We calculated the Young's modulus and Debye temperature of 8 crystals of space group C2 with PET-OMat-S in UPET 0.3.1. The table collects the results. Mean atomic masses are taken from the formulas, not from the calculations.

```
crystal        Young's modulus (GPa)  mean atomic mass (u)  elastic Debye temperature (K)
Cd2Ge2As3P                     70.96                    78                         263.11
Cd4P6ICl                       54.66                    66                         248.84
Mg3ZnC4N8                      48.26                    19                         393.62
Ta2Mo8Si3Ge3                  261.44                    89                         431.32
V2Si3Ge                       293.29                    43                         661.00
CdHg5Te2Se2S2                  37.66                   133                         149.61
GeSnPb6C4                      69.28                   124                         204.42
TiNbSi3Ge                     256.85                    50                         586.54
```

A higher Young's modulus mostly goes with a higher Debye temperature. One exception is GeSnPb6C4, whose Young's modulus (69.28 GPa) is higher than that of Mg3ZnC4N8 (48.26 GPa) while its Debye temperature (204.42 K) is lower than that of Mg3ZnC4N8 (393.62 K).

The Young's modulus is highest for V2Si3Ge (293.29 GPa) and lowest for CdHg5Te2Se2S2 (37.66 GPa). For the 3 crystals that contain silicon, the mean Young's modulus is 270.53 GPa, compared with 56.16 GPa for the rest.